Results for crystals that contain gold: c-axis product of resistivity and mean free path and Drude plasma energy

We calculated the c-axis product of resistivity and mean free path and Drude plasma energy of 6 crystals that contain gold with PBEsol. The runs were done in the unnamed code. The table below collects the results. The calculations do not produce the mean atomic mass. We obtain it from the formula of each crystal.

```
crystal  structure  c-axis product of resistivity and mean free path (×10⁻¹⁶ Ω m²)  Drude plasma energy (eV)  mean atomic mass (u)
AuRh        P4/nmm                                                            13.6                       4.9                149.94
AuPd          R-3m                                                            12.6                       6.1                151.69
Au2Sn       I4/mmm                                                            16.7                       7.3                170.88
TaAu        P4/mmm                                                            14.3                       6.9                188.96
AuPd        P4/mmm                                                             8.5                       6.7                151.69
AgAu2       I4/mmm                                                             8.5                       8.4                167.27
```

- At 8.4 eV, AgAu2 shows the highest Drude plasma energy of the set. AuRh shows the lowest, with 4.9 eV.
- A higher Drude plasma energy usually goes with a higher mean atomic mass in this set.
- AgAu2 and TaAu form an exception. AgAu2 leads in Drude plasma energy, with 8.4 eV against 6.9 eV. Its mean atomic mass is lower nonetheless, with 167.27 u against 188.96 u.